Listed here are mean nearest-neighbour distance and formation energy for 17 crystals of four elements. They were obtained from calculations with SevenNet 0.13.0 at the SevenNet-0 level.

| crystal | structure | mean nearest-neighbour distance (Å) | formation energy (eV/atom) |
|---|---|---|---|
| TaVPC | P-6m2 | 2.2806 | 0.02 |
| Ga4NiCu4Au | P4mm | 2.5564 | -0.06 |
| Ti2Ta2NbNi5 | P4/mmm | 2.6390 | -0.22 |
| AlGaIn2P4 | P3m1 | 2.4423 | -0.35 |
| CoNiRuSi6 | P3m1 | 2.3324 | -0.43 |
| Ti4CrFe2Ir | R3m | 2.5511 | -0.54 |
| Be3CdTe2S2 | Cmm2 | 2.3031 | -0.54 |
| CeWPb2S6 | P4/mmm | 2.5783 | -0.57 |
| Al2InBN4 | Cm | 1.7835 | -0.68 |
| TiSnPb2O6 | Pmm2 | 2.0715 | -1.88 |
| Ca2AuBrO2 | R-3m | 2.3172 | -2.08 |
| LaTaSn2O6 | Fm-3m | 2.2420 | -2.09 |
| HfTi2GeO8 | Pm | 1.8505 | -2.80 |
| Mg2TiSiO6 | R3 | 1.8738 | -2.83 |
| SrHf2PbO6 | P4/mmm | 2.2440 | -2.99 |
| Zr3SnO4F6 | Fm-3m | 2.2116 | -3.24 |
| SrCaHf2O6 | Amm2 | 2.1635 | -3.35 |

The largest mean nearest-neighbour distance in the table belongs to Ti2Ta2NbNi5 (2.6390 Å), the smallest to Al2InBN4 (1.7835 Å). The formation energy and the mean nearest-neighbour distance broadly rise together: a higher formation energy usually comes with a larger mean nearest-neighbour distance. TaVPC and CeWPb2S6 do not follow this tendency. TaVPC has the higher formation energy (0.02 eV/atom against -0.57 eV/atom), but its mean nearest-neighbour distance (2.2806 Å) is smaller than that of CeWPb2S6 (2.5783 Å).